Results for point defects in crystals that contain indium: change in volume per atom and distance to the site's neighbours

This table covers 9 point defects in crystals that contain indium. For each of them it gives the change in volume per atom and distance to the site's neighbours. The values come from r2SCAN+rVV10 calculations run in the unnamed code.

```
crystal      crystal structure                      defect  change in volume (%)  mean distance to neighbours (Å)
InSe                       R3m                    12.5% Pd                  -7.0                           2.6648
ScAlInN3                 P-3m1  Ti-doped, cell of 48 atoms                  -0.6                           2.1701
InMo3Se3                P6_3/m                    8.33% Cl                  -0.3                           2.6343
InNi                 CsCl type                      25% Co                   0.7                           2.6919
InP                   wurtzite  Na-doped, cell of 36 atoms                   0.8                           2.6879
Al3InBAs5                  R3m  Pb-doped, cell of 40 atoms                   0.9                           2.6951
Ga2In5As5P2                R3m  Pb-doped, cell of 56 atoms                   0.9                           2.6851
In3CuAs2Te2              P-4m2  Mn-doped, cell of 32 atoms                   2.1                           2.7058
GaIn3Sb4                 I-42m  Pb-doped, cell of 32 atoms                   2.6                           2.9381
```

The distance to the site's neighbours and the change in volume per atom tend to rise together. This holds for most, though not necessarily all, entries. Compare InNi with 25% Co with Pb-doped Ga2In5As5P2. InNi with 25% Co has the larger distance to the site's neighbours of the two, 2.6919 Å against 2.6851 Å. Its change in volume per atom is still smaller, 0.7 % against 0.9 %. This pair is an exception. InSe with 12.5% Pd and Pb-doped Ga2In5As5P2 have nearly the same distance to the site's neighbours, 2.6648 Å and 2.6851 Å. Their changes in volume per atom differ clearly, -7.0 % against 0.9 %.